Crystals of space group P-43m: calculated density and mean nearest-neighbour distance

Using UPET, we computed the density and mean nearest-neighbour distance of 11 crystals of space group P-43m at the PET-OMat-S level. The results are listed in the table.

| crystal | density (g/cm³) | mean nearest-neighbour distance (Å) |
|---|---|---|
| NaLi7O4 | 2.1 | 2.04 |
| SrLi3AlTe4 | 3.7 | 2.79 |
| SrLiIn3P4 | 3.9 | 2.60 |
| VCu3S4 | 3.9 | 2.25 |
| GaAl3As4 | 4.0 | 2.48 |
| SiSn7 | 5.2 | 2.75 |
| YGa3N4 | 5.5 | 2.03 |
| Sn7C | 5.7 | 2.52 |
| Ga4AsN3 | 5.7 | 2.08 |
| SiGe4Pb3 | 6.5 | 2.59 |
| AlAgPtRu | 11.8 | 2.68 |

The mean nearest-neighbour distance and the density vary largely independently of one another in the present data. Of all entries, the mean nearest-neighbour distance is largest for SrLi3AlTe4, at 2.79 Å, and smallest for YGa3N4, at 2.03 Å.